**Table of gap between filled and empty levels and outward shift of the neighbours for selenium vacancies in crystals that contain selenium**

The data cover 15 selenium vacancies in crystals that contain selenium. Their gap between filled and empty levels and outward shift of the neighbours were computed in VASP at the PBEsol level.

```
crystal      crystal structure                                                       defect  gap between filled and empty levels (eV)  mean outward shift of neighbours (Å)
ZnCd3Se4                 P-43m                                 Se vacancy, cell of 31 atoms                                     1.356                                 -0.30
La4Se3O4                  Amm2                   Se vacancy (5-fold site), cell of 32 atoms                                     1.086                                 -1.24
Al2GaInSe6                  Pm                   Se vacancy (site 2 of 6), cell of 29 atoms                                     0.961                                 -0.50
Zn2Cd4Se3S3               P3m1                  Se vacancy (next to 4 Cd), cell of 35 atoms                                     0.774                                 -0.53
Cd6TeSe5                    Cm                   Se vacancy (site 3 of 5), cell of 23 atoms                                     0.769                                 -0.21
Cd4HgTe3Se2               Imm2                   Se vacancy (site 2 of 2), cell of 29 atoms                                     0.756                                 -0.03
TlBiSe2                   R-3m                                 Se vacancy, cell of 27 atoms                                     0.516                                 -0.08
CdPb2SeS2                P-3m1                                 Se vacancy, cell of 23 atoms                                     0.382                                 -0.12
Cd3TeSeS                  P3m1                                 Se vacancy, cell of 23 atoms                                     0.379                                 -0.31
BiSb3Te3Se3                  –  Se vacancy (next to 2 Bi and 4 Sb), sheet, cell of 19 atoms                                     0.297                                 -0.12
RuSe2                     Pa-3                                 Se vacancy, cell of 23 atoms                                     0.150                                 -0.02
SnSe                 rock salt                                 Se vacancy, cell of 31 atoms                                     0.000                                 -0.18
Pt2TeSe3                     –            Se vacancy (site 1 of 3), sheet, cell of 23 atoms                                     0.000                                  0.01
NbSe2                        –                          Se vacancy, sheet, cell of 35 atoms                                     0.000                                  0.42
TaSeS                        –                          Se vacancy, sheet, cell of 35 atoms                                     0.000                                  0.31
```

The outward shift of the neighbours mostly falls as the gap between filled and empty levels rises. Crystals with a larger gap between filled and empty levels usually show a smaller outward shift of the neighbours. The Se vacancy in Cd4HgTe3Se2 and the Se vacancy in SnSe form an exception. The gap between filled and empty levels of the Se vacancy in Cd4HgTe3Se2 is 0.756 eV, against 0.000 eV for the Se vacancy in SnSe. The outward shift of the neighbours of the Se vacancy in Cd4HgTe3Se2 is -0.03 Å, which is larger than the -0.18 Å of the Se vacancy in SnSe. The largest outward shift of the neighbours in the table belongs to the Se vacancy in NbSe2, at 0.42 Å. The smallest belongs to the Se vacancy in La4Se3O4, at -1.24 Å.